**Crystals that contain caesium: effective electron mass, mean nearest-neighbour distance and density**

The following table collects the calculated effective electron mass, mean nearest-neighbour distance and density of 8 crystals that contain caesium. The calculations were carried out in CP2K at the revPBE+D3(BJ) level. The column of mean atomic masses does not derive from the calculations. It follows from the composition given by the formula.

```
crystal	structure	electron mass (mₑ)	mean atomic mass (u)	mean nearest-neighbour distance (Å)	density (g/cm³)
CsNaI2O8	R-3m	0.696	45	2.0198	3.84
Cs2Li2BrCl3	P-4m2	0.415	58	2.7095	3.20
Cs2LiInCl6	P4/mmm	0.627	60	2.7383	3.39
CsLiBrCl	P4/nmm	0.402	64	2.7138	3.35
Cs2Li2Br3Cl	P4mm	0.384	69	2.7794	3.53
Cs4ZnAsP	R3m	0.287	100	3.0753	3.65
CsAuBr3	I4/mmm	0.142	114	2.7867	5.44
CsAuI3	I4/mmm	0.150	142	2.9997	5.67
```

The mean atomic mass and the mean nearest-neighbour distance tend to rise together across the table. The tendency does not hold for CsLiBrCl and Cs2LiInCl6. With a mean atomic mass of 64 u, CsLiBrCl exceeds Cs2LiInCl6 (60 u), but the mean nearest-neighbour distance of CsLiBrCl, 2.7138 Å, is smaller than that of Cs2LiInCl6, 2.7383 Å. The largest mean nearest-neighbour distance in the table belongs to Cs4ZnAsP, with 3.0753 Å, and the smallest to CsNaI2O8, with 2.0198 Å.